Calculations with r2SCAN, performed in VASP 6.6.1, provide the volume per atom, minimum direct gap, effective hole mass and density of the 10 crystals that contain barium gathered in the following table.

```
crystal        structure  volume per atom (Å³)  minimum direct gap (eV)  hole mass (mₑ)  density (g/cm³)
BaMg2Sb2           P-3m1                 32.72                    1.929           0.275              4.4
BaS            rock salt                 33.56                    2.662           0.626              4.2
BaZrTiSnO6          P4mm                 14.02                    2.357           0.737              5.8
Ba3Ta2PbO9      P6_3/mmc                 16.88                    3.515           0.919              7.4
BaCaZr2O6           Cmmm                 14.17                    3.878           1.263              5.3
BaSr2Hf3O9        P4/mmm                 14.04                    4.569           1.312              7.8
Ba2CaB2O6           R-3m                 13.87                    4.994           1.606              4.7
CsBaBr3             Pnma                 41.78                    5.017           1.821              4.1
Ba2SrSi6N2O12         P3                 13.45                    5.584           2.082              4.0
Ba2SrTeO6            R-3                 15.91                    4.376           3.672              6.1
```

Crystals with a larger effective hole mass tend to have a larger minimum direct gap as well. Among the departures from this tendency is Ba2SrTeO6. Its effective hole mass of 3.672 mₑ exceeds the 1.606 mₑ of Ba2CaB2O6, whereas its minimum direct gap (4.376 eV) is smaller than the 4.994 eV found for Ba2CaB2O6. The largest minimum direct gap in the table belongs to Ba2SrSi6N2O12 (5.584 eV), and the smallest to BaMg2Sb2 (1.929 eV). The 3 crystals that contain strontium have a mean minimum direct gap of 4.843 eV, compared with 3.479 eV for the rest.